The table lists the density, mean nearest-neighbour distance and effective hole mass of 12 crystals that contain oxygen, which I calculated with PBE in VASP. With PBE, volumes tend to come out slightly too large, which makes the densities slightly too low.

| crystal | density (g/cm³) | mean nearest-neighbour distance (Å) | hole mass (mₑ) |
|---|---|---|---|
| ZnCdC2O6 (R-3) | 4.5 | 1.488 | 1.81 |
| Mg2SiGeO6 (Cc) | 3.5 | 1.757 | 4.08 |
| AlTlSiO4 (P6_3) | 4.9 | 1.856 | 1.95 |
| Ba3Zn3AsPTeO14 (P3) | 5.0 | 1.897 | 3.74 |
| MgZnGe2O4 (Pm) | 3.8 | 1.934 | 1.59 |
| Hf2N2O (Cc) | 10.5 | 2.057 | 1.10 |
| Zr2HfPb3O9 (Amm2) | 8.4 | 2.115 | 0.62 |
| Mg4Zn3O7 (R-3m) | 4.9 | 2.138 | 1.13 |
| Ca2MnHgO4 (P4/mmm) | 5.0 | 2.190 | 0.31 |
| RbLaZr2O6 (Amm2) | 5.7 | 2.204 | 1.44 |
| Ba2SrSn3O9 (P-3m1) | 6.6 | 2.249 | 1.02 |
| Ba4SeO3 (Pm-3m) | 5.3 | 2.977 | 1.20 |

Mg2SiGeO6 has the largest effective hole mass in the table (4.08 mₑ), and Ca2MnHgO4 has the smallest effective hole mass (0.31 mₑ). Crystals with a larger effective hole mass mostly have a smaller mean nearest-neighbour distance. Compared with Zr2HfPb3O9, Ba4SeO3 has a larger effective hole mass (1.20 mₑ against 0.62 mₑ) and still a mean nearest-neighbour distance that is larger (2.977 Å against 2.115 Å).